Calculated values of mean nearest-neighbour distance and density for crystals that contain germanium

The table below lists the mean nearest-neighbour distance and density of 14 crystals that contain germanium, as they were calculated with PBEsol in Quantum ESPRESSO 7.5. The mean atomic mass was derived from the formula of each crystal rather than from the calculations.

\begin{tabular}{lrrrr}
\hline
crystal & structure & mean nearest-neighbour distance (Å) & density (g/cm³) & mean atomic mass (u) \\
\hline
ZrWGe & Ima2 & 2.6606 & 11.33 & 115.9 \\
TaSiGe & P4/nmm & 2.6026 & 9.83 & 93.9 \\
CuAgHgGeSe4 & Ama2 & 2.4242 & 6.46 & 95.1 \\
ZrSi6Ge2C5 & R3m & 2.0488 & 4.08 & 33.2 \\
Y2TiGeO6 & R32 & 1.9845 & 4.70 & 39.4 \\
LiGePO4 & I-4 & 1.7119 & 3.07 & 24.9 \\
Si4GeC3 & Pm & 1.9503 & 3.68 & 27.6 \\
NaLiMgGeO4 & C2/m & 1.9884 & 4.07 & 23.9 \\
Ru4GeB & P4mm & 2.2601 & 10.43 & 81.3 \\
W3Si4Ge2 & C2/m & 2.6010 & 10.76 & 89.9 \\
Ge3Sn3N8 & R3 & 1.8952 & 6.24 & 49.0 \\
SiGe4Sn3 & P-43m & 2.5163 & 5.29 & 84.3 \\
Ga2SiGeO7 & Cm & 1.7221 & 4.82 & 32.0 \\
LaCo2Ge2 & I4/mmm & 2.4906 & 8.10 & 80.4 \\
\hline
\end{tabular}

Where the mean atomic mass was higher, the mean nearest-neighbour distance was mostly larger too. This did not hold for Ge3Sn3N8 and NaLiMgGeO4. The mean atomic mass of Ge3Sn3N8 was higher (49.0 u against 23.9 u), while its mean nearest-neighbour distance was smaller (1.8952 Å against 1.9884 Å).